## Density and mean nearest-neighbour distance across crystals that contain zirconium

For 12 crystals that contain zirconium I calculated the density and mean nearest-neighbour distance with PBE, using VASP, and collected the results in the table below. Only the mean atomic mass is not a result of the calculations, since it is just the formula weight divided by the number of atoms.

| crystal | structure | density (g/cm³) | mean nearest-neighbour distance (Å) | mean atomic mass (u) |
|---|---|---|---|---|
| Cs2ZrBr2F4 | P4/mmm | 3.937 | 2.632 | 65.87 |
| BaSrZrHfO6 | Pmmm | 6.697 | 2.258 | 59.07 |
| ZrSi | NiAs type | 4.790 | 2.753 | 59.65 |
| Zr2Ni2Si3Ge | Pm | 6.069 | 2.468 | 57.09 |
| ZrSiO4 | P2 | 2.700 | 1.723 | 30.55 |
| Zr3CN2 | P-3m1 | 6.962 | 2.302 | 52.28 |
| ZrHfTiSe6 | P3m1 | 6.770 | 2.647 | 87.93 |
| Zr2Hf2H7O | Pm | 8.286 | 2.074 | 46.87 |
| BaZrS2 | R-3m | 5.144 | 2.779 | 73.17 |
| ZrTa3Si2Ge2 | Fmmm | 10.214 | 2.654 | 104.44 |
| CaZrNi6Si4 | P6/mmm | 6.041 | 2.431 | 49.65 |
| ZrHfSn2Se8 | C2/m | 5.710 | 2.710 | 94.91 |

As a rough rule, crystals with a higher mean atomic mass here also tend to have a larger mean nearest-neighbour distance, though not in every case. Compare ZrHfTiSe6 with ZrSi. Although ZrHfTiSe6 has the higher mean atomic mass, 87.93 u against 59.65 u, its mean nearest-neighbour distance of 2.647 Å is smaller than that of ZrSi, 2.753 Å. In this set, BaZrS2 has the largest mean nearest-neighbour distance, 2.779 Å, and ZrSiO4 the smallest, 1.723 Å.